# Computed net spin moments per atom for a set of crystals that contain iron

For 15 crystals that contain iron, the net spin moments per atom listed here were calculated with RPBE, using GPAW. The structures used here had been relaxed beforehand with PBEsol. Unlike the other columns, the mean atomic mass comes from the formula, not from the calculations.

```
crystal,structure,net moment per atom (μB),mean atomic mass (u)
FePO3,R3m,0.000,27.0
HfFe2PbO6,R32,0.609,59.3
Fe3NiN,Pm-3m,1.525,48.0
FeCoB,Cm,0.971,41.9
FeGe2,I4/mcm,0.000,67.0
FeW,P4/mmm,0.955,119.8
Fe3Sn,Fm-3m,1.552,71.6
TiFe2,P6_3/mmc,0.496,53.2
ScFeBi2O6,R3,0.500,61.5
FeW,P4/nmm,0.828,119.8
FeCoSb2PS,Pm,0.127,70.2
FePd,P4/mmm,1.621,81.1
BaSrFeBiO6,F-43m,0.295,58.6
FeW,CsCl type,0.898,119.8
GeFe2O4,spinel,1.143,35.5
```

Across these crystals, the mean atomic mass does not follow the net spin moment per atom in any evident way. Similar in net spin moment per atom (0.971 μB and 0.955 μB), the crystals FeCoB and FeW (P4/mmm) nonetheless differ markedly in mean atomic mass, at 41.9 u and 119.8 u. These calculations leave open whether all of the crystals can be made. Some of them exist only on paper.